Formation energies computed for crystals of three elements

For 19 crystals of three elements, the table gives the formation energies as calculated in GPAW 26.7.0 at the PBEsol level. The mean atomic mass was obtained from the formula and is not an output of the runs.

```
crystal           structure  mean atomic mass (u)  formation energy (eV/atom)
Au7Pd2Sn3              P3m1                 162.3                      -0.160
BaPbBr6                R-3m                 103.0                      -1.220
LiHgAs         half-Heusler                  94.2                      -0.352
Ca3LaIn4              I-4m2                  89.8                      -0.529
AlGa2Sb3                 Cc                  88.6                      -0.128
GeSnSe4              P2_1/c                  84.5                      -0.153
TiTa2Co9                R3m                  78.3                      -0.273
CoNiMo2                Pmmm                  77.4                      -0.020
BaAg2O2               P-3m1                  77.0                      -0.938
W3MoS12                P4mm                  64.5                      -0.058
BaWO4                I4_1/a                  64.2                      -2.680
CoAgSi2              Pmc2_1                  55.7                      -0.186
MgCd2N2              I4/mmm                  55.4                       0.343
CoPdSi2                P4mm                  55.4                      -0.522
Nb4SiC3            P6_3/mmc                  54.5                      -0.655
HfNb3O8                C222                  48.8                      -2.754
LaScO3     cubic perovskite                  46.4                      -3.415
HfSiO4                   C2                  45.1                      -2.921
MoSiC2                P-4m2                  37.0                       0.427
```

- The formation energy ranges from -3.415 eV/atom for LaScO3 to 0.427 eV/atom for MoSiC2.
- The mean atomic mass does not follow the formation energy in any clear way here.
- Averaged over the 5 crystals that contain oxygen, the formation energy is -2.542 eV/atom. For the rest it is -0.249 eV/atom.